My calculations with r2SCAN+D3(BJ) in GPAW gave the minimum direct gaps of the 10 crystals that contain selenium shown in the table. The mean atomic mass follows from the formula of each crystal and was not obtained from the calculations.

<table>
<tr><th>crystal</th><th>structure</th><th>minimum direct gap (eV)</th><th>mean atomic mass (u)</th></tr>
<tr><td>HfPtSe2S2</td><td>P3m1</td><td>1.47</td><td>99</td></tr>
<tr><td>ZrSn2Se3S3</td><td>Cm</td><td>1.03</td><td>74</td></tr>
<tr><td>W2Se3S</td><td>P-3m1</td><td>1.59</td><td>106</td></tr>
<tr><td>In4TeSeS2</td><td>Cm</td><td>0.99</td><td>91</td></tr>
<tr><td>Ga4TeSe3</td><td>P3m1</td><td>1.04</td><td>80</td></tr>
<tr><td>Ti2Sn3Se5S5</td><td>Cm</td><td>0.75</td><td>67</td></tr>
<tr><td>Zn2SeS</td><td>P-4m2</td><td>2.26</td><td>60</td></tr>
<tr><td>Mo2SeS3</td><td>P3m1</td><td>1.32</td><td>61</td></tr>
<tr><td>WMoTeSe3</td><td>P3m1</td><td>0.85</td><td>107</td></tr>
<tr><td>PtSn2Se5S</td><td>Cm</td><td>1.31</td><td>95</td></tr>
</table>

The mean atomic mass and the minimum direct gap do not seem to be related in any clear way here. The 3 crystals that contain tellurium have a mean minimum direct gap of 0.96 eV, while the others have a mean of 1.39 eV.